### Exercise: formation energy, density and mean nearest-neighbour distance for a set of crystals of space group Pmm2

Consider the following 11 crystals of space group Pmm2. Their formation energy, density and mean nearest-neighbour distance were calculated using GPAW at the PBE level, and the results are given in the table. We should add that the mean atomic mass comes from the formula of each crystal rather than from the calculations.

\begin{tabular}{lrrrr}
\hline
crystal & formation energy (eV/atom) & mean atomic mass (u) & density (g/cm³) & mean nearest-neighbour distance (Å) \\
\hline
InBSbAs & 0.2824 & 81 & 5.693 & 2.30 \\
Ge2SeS & -0.2256 & 64 & 4.797 & 2.59 \\
In4SbAsN2 & 0.2207 & 85 & 6.117 & 2.38 \\
TaMoCN & -0.5746 & 76 & 11.723 & 2.20 \\
HfTiPb2Se6 & -0.7726 & 111 & 6.147 & 2.58 \\
CdHgSeS & -0.4222 & 106 & 6.223 & 2.61 \\
SiGe2C & 0.4053 & 46 & 4.692 & 2.08 \\
TiGeSnC & 0.3567 & 63 & 5.320 & 2.22 \\
Hf2Ti2CN3 & -1.4946 & 63 & 9.586 & 2.19 \\
Lu2Al3In3 & -0.3178 & 97 & 7.549 & 2.99 \\
HfTa2VSi4 & -0.2958 & 88 & 9.170 & 2.63 \\
\hline
\end{tabular}

As a general tendency, where the density is higher, the formation energy is lower. This does not hold for every pair. Although the density of HfTa2VSi4 (9.170 g/cm³) is higher than that of HfTiPb2Se6 (6.147 g/cm³), the formation energy of HfTa2VSi4 is higher: -0.2958 eV/atom against -0.7726 eV/atom.

If we group together the 3 crystals that contain hafnium, their formation energies average -0.8543 eV/atom. The other crystals average -0.0344 eV/atom. Although In4SbAsN2 and HfTiPb2Se6 share practically the same density (6.117 g/cm³, 6.147 g/cm³), their formation energies of 0.2207 eV/atom and -0.7726 eV/atom are clearly apart.